### Crystals that contain silicon, densities of states near the Fermi level

This entry collects densities of states near the Fermi level of 8 crystals that contain silicon. We calculated everything with LDA, using CP2K. The structures used here were relaxed with r2SCAN first. The mean atomic mass is not a calculated result. It follows directly from the formula.

```
crystal	structure	mean atomic mass (u)	DOS within 0.2 eV of the Fermi level (states/eV per atom)
InSiPb	P6_3/mmc	116.70	0.5
Mo2SiC	Pmn2_1	58.00	0.6
CrMoSi2	P2_1	51.03	0.9
SiGe	C2/c	50.36	0.1
Ni4Si3Ge	R3	48.96	0.4
Ti4AlSi3	Pm	37.84	0.5
Si4GeC3	Amm2	27.63	0.1
Si5GeC4	Imm2	26.11	0.1
```

On the whole, crystals with a higher density of states near the Fermi level also have a higher mean atomic mass, though not every pair follows this. Not every pair follows it. For CrMoSi2 the density of states near the Fermi level is 0.9 states/eV per atom and for InSiPb it is 0.5 states/eV per atom, but the mean atomic mass of CrMoSi2 (51.03 u) is lower than that of InSiPb (116.70 u). Ti4AlSi3 also goes against the trend when compared with SiGe. It has the higher density of states near the Fermi level, 0.5 states/eV per atom to 0.1 states/eV per atom, and still its mean atomic mass of 37.84 u is lower than the 50.36 u found for SiGe. Splitting the table: the 4 crystals that contain germanium average 0.2 states/eV per atom in density of states near the Fermi level, the rest 0.6 states/eV per atom.